**Calculated density, formation energy and mean nearest-neighbour distance of crystals of three elements**

For 12 crystals of three elements, the density, formation energy and mean nearest-neighbour distance were calculated with LDA, using VASP 6.6.1. The results are given in the table below. The mean atomic mass in the table is not a result of the calculations. It follows directly from the formula.

```
crystal,density (g/cm³),mean atomic mass (u),formation energy (eV/atom),mean nearest-neighbour distance (Å)
Ag2PdSn (Pmmn),10.984,110.2,-0.22,2.7681
Hf4Si3Ge (Cmmm),10.689,108.9,-0.54,2.6919
YAlPt (P-62m),9.141,103.7,-1.16,2.7311
W2MoGe6 (C222),11.316,99.9,-0.04,2.6240
Ti3Ga3In2 (P-6m2),7.066,72.8,-0.25,2.7374
In2SiS (R3m),4.569,72.4,-0.11,2.5501
GaInP2 (P3m1),4.615,61.6,-0.27,2.4007
Si4Ge3Sn (Pmm2),4.207,56.1,0.05,2.4099
SrClF (P4/nmm),4.275,47.4,-3.54,2.6280
Cr4MoN5 (P-6m2),7.610,37.4,-0.87,2.0162
ZrTi3N4 (Pm-3m),6.120,36.4,-2.10,2.1447
GaAsO4 (P3_121),4.425,34.8,-1.78,1.7177
```

The mean nearest-neighbour distance and the mean atomic mass mostly move in the same direction. A crystal with a larger mean nearest-neighbour distance usually also has a higher mean atomic mass. Comparing Ti3Ga3In2 with Hf4Si3Ge shows an exception. The mean nearest-neighbour distance of Ti3Ga3In2 is larger (2.7374 Å against 2.6919 Å), while its mean atomic mass is lower (72.8 u against 108.9 u). The mean nearest-neighbour distance of W2MoGe6 (2.6240 Å) is close to that of SrClF (2.6280 Å), but the mean atomic mass is clearly different, at 99.9 u against 47.4 u.